## Mean nearest-neighbour distance and density of crystals of space group I-4m2

The following 9 crystals of space group I-4m2 are listed with their mean nearest-neighbour distance and density, as calculated in UPET 0.3.1 with PET-OMat-S. Mean atomic mass: from the formula, not from the calculations.

| crystal | mean atomic mass (u) | mean nearest-neighbour distance (Å) | density (g/cm³) |
|---|---|---|---|
| Ti4CN | 36 | 2.080 | 4.6 |
| FeCoB2 | 34 | 1.955 | 7.2 |
| Hf4CN | 123 | 2.236 | 12.6 |
| Zn2CdO3 | 49 | 2.046 | 5.8 |
| In5As4P | 90 | 2.655 | 5.2 |
| In5Sb3N2 | 97 | 2.508 | 6.0 |
| Al2BN3 | 18 | 1.774 | 3.3 |
| MnN | 34 | 1.864 | 5.7 |
| ZrSiO4 | 31 | 1.847 | 4.3 |

The highest density belongs to Hf4CN, at 12.6 g/cm³. The lowest belongs to Al2BN3, at 3.3 g/cm³. As a tendency, density is higher in crystals whose mean atomic mass is higher. In5As4P and FeCoB2 depart from this. The mean atomic mass of In5As4P is higher (90 u against 34 u), but its density is lower (5.2 g/cm³ against 7.2 g/cm³). In5As4P has heavier atoms than FeCoB2 yet the lower density. With density equal to mean atomic mass over volume per atom, the explanation is the space each atom of In5As4P occupies, 29.00 Å³ against 7.90 Å³.